### Computed values for films that contain oxygen: electron affinity, band gap and ionisation energy

I calculated the electron affinity, band gap and ionisation energy of 6 films that contain oxygen with vdW-DF-C09, using SIESTA, and put the results in the table below. All geometries had been relaxed with HSE06 before I ran these calculations.

```
crystal           crystal structure    film  electron affinity (eV)  band gap (eV)  ionisation energy (eV)
TiO2(110)                      Pbcn   7.0 Å                     4.5            2.9                    7.41
ZnGeO3(100)                    Pnma   7.6 Å                     4.9            1.6                    6.50
CaWO4(101)                   I4_1/a   9.5 Å                     1.5            4.4                    5.94
La2MgHfO6(11-20)                R-3   5.7 Å                     1.6            3.8                    5.42
Ca2PtO4(100)                   Pbam  11.4 Å                     3.4            0.6                    3.97
Ba4P2O(110)                    Cmce   9.7 Å                     0.5            1.3                    1.74
```

ZnGeO3(100) has the largest electron affinity in the table at 4.9 eV, and Ba4P2O(110) has the smallest electron affinity at 0.5 eV. I see a tendency for a larger electron affinity to come with a higher ionisation energy, with a few entries that don't follow it. It doesn't hold for every pair. For Ca2PtO4(100) I get an electron affinity of 3.4 eV and an ionisation energy of 3.97 eV, for CaWO4(101) an electron affinity of 1.5 eV and an ionisation energy of 5.94 eV, so Ca2PtO4(100) has the larger electron affinity but its ionisation energy is lower.